We used VASP with r2SCAN to calculate the electron affinity and minimum direct gap of 11 films with (010) faces. The table shows the values.

```
crystal          crystal structure    film  electron affinity (eV)  minimum direct gap (eV)
Si2N2O(010)                 Cmc2_1   8.3 Å                    3.20                     3.65
MgZn2Se3(010)                 Imm2  12.2 Å                    3.79                     2.55
AlGaAsP(010)                    Cm  17.7 Å                    4.23                     1.84
TiSiO4(010)                   Cmmm   9.4 Å                    6.67                     0.97
ZnCdSe2(010)                Pmc2_1  21.6 Å                    4.25                     1.59
Al2InSb2As(010)                 Cm   4.4 Å                    3.65                     1.73
Ga2InSb3(010)                 Imm2   6.7 Å                    4.62                     1.02
ZnHg2Te3(010)                 Imm2  13.8 Å                    4.26                     0.91
In3SbP2(010)                  Imm2  19.3 Å                    4.14                     0.64
MgZn2CdS4(010)                  Cm   5.9 Å                    3.34                     3.05
CdSb(010)                     Pbca   8.3 Å                    3.72                     1.16
```

At 3.65 eV, the minimum direct gap of Si2N2O(010) is the largest in the set. The minimum direct gap of In3SbP2(010) is the smallest, at 0.64 eV. Where the electron affinity is larger, the minimum direct gap is usually smaller. An exception is AlGaAsP(010). Its electron affinity is larger than that of CdSb(010) (4.23 eV against 3.72 eV), but its minimum direct gap is larger: 1.84 eV against 1.16 eV. Ga2InSb3(010) and In3SbP2(010) likewise depart from the trend. Of the two, Ga2InSb3(010) has the larger electron affinity (4.62 eV and 4.14 eV). The minimum direct gap of Ga2InSb3(010) (1.02 eV) is nonetheless larger than that of In3SbP2(010) (0.64 eV). MgZn2Se3(010) and CdSb(010) are close in electron affinity (3.79 eV, 3.72 eV) but not in minimum direct gap (2.55 eV, 1.16 eV).